## Films with (100) faces: calculated surface energy, density of states near the Fermi level and work function

For each of 17 films with (100) faces, the surface energy, density of states near the Fermi level and work function were calculated using PBEsol as implemented in SIESTA 5.4.2, and the results are collected in the following table.

\begin{tabular}{lrrrrr}
\hline
crystal & crystal structure & film & surface energy (J/m²) & DOS within 0.2 eV of the Fermi level (states/eV per atom) & work function (eV) \\
\hline
Rb2AgPdF6(100) & I4/mmm & 6.1 Å & 0.5 & 0.38 & 5.3 \\
SrCuPbO3(100) & Imm2 & 3.5 Å & 0.6 & 0.20 & 2.4 \\
TiNbO4(100) & Cmmm & 6.6 Å & 0.7 & 0.44 & 4.7 \\
CaCoAgAs2(100) & I-4m2 & 4.1 Å & 0.8 & 0.62 & 4.5 \\
LaAl3Cu(100) & I4mm & 6.4 Å & 1.5 & 0.66 & 3.5 \\
PtSi(100) & Pnma & 13.9 Å & 1.9 & 0.29 & 5.0 \\
CoNiSi4(100) & P4/nmm & 5.6 Å & 1.9 & 0.48 & 4.8 \\
NiPdSi2(100) & Pmn2\_1 & 8.5 Å & 1.9 & 0.40 & 4.7 \\
MnAs(100) & Pnma & 10.8 Å & 2.0 & 0.52 & 4.8 \\
NiPtSi2(100) & Pmn2\_1 & 7.0 Å & 2.0 & 0.40 & 4.8 \\
Ni4SiGe(100) & Pmn2\_1 & 7.5 Å & 2.1 & 0.67 & 4.9 \\
Ti2Mo2CN(100) & Imm2 & 4.2 Å & 2.2 & 0.90 & 3.3 \\
ZrTiN(100) & Cmmm & 6.9 Å & 2.3 & 0.71 & 3.0 \\
FeNi3(100) & Pmmn & 6.0 Å & 2.7 & 1.17 & 5.0 \\
WP(100) & I4\_1md & 4.8 Å & 2.7 & 0.52 & 4.8 \\
CoNi2(100) & C2/m & 12.0 Å & 2.8 & 1.35 & 5.1 \\
CoNi4(100) & C2/m & 3.5 Å & 3.1 & 1.70 & 4.8 \\
\hline
\end{tabular}

There is a broad tendency for the density of states near the Fermi level to increase with the surface energy: entries with a higher surface energy mostly show a higher density of states near the Fermi level. The trend does not hold for NiPtSi2(100) and CaCoAgAs2(100). The surface energy is higher for NiPtSi2(100) (2.0 J/m²) than for CaCoAgAs2(100) (0.8 J/m²), but the density of states near the Fermi level of NiPtSi2(100), 0.40 states/eV per atom, is lower than the 0.62 states/eV per atom of CaCoAgAs2(100). Another such case involves PtSi(100) and TiNbO4(100). Here PtSi(100) has the higher surface energy (1.9 J/m² versus 0.7 J/m²), whereas its density of states near the Fermi level (0.29 states/eV per atom) is lower than that of TiNbO4(100) (0.44 states/eV per atom).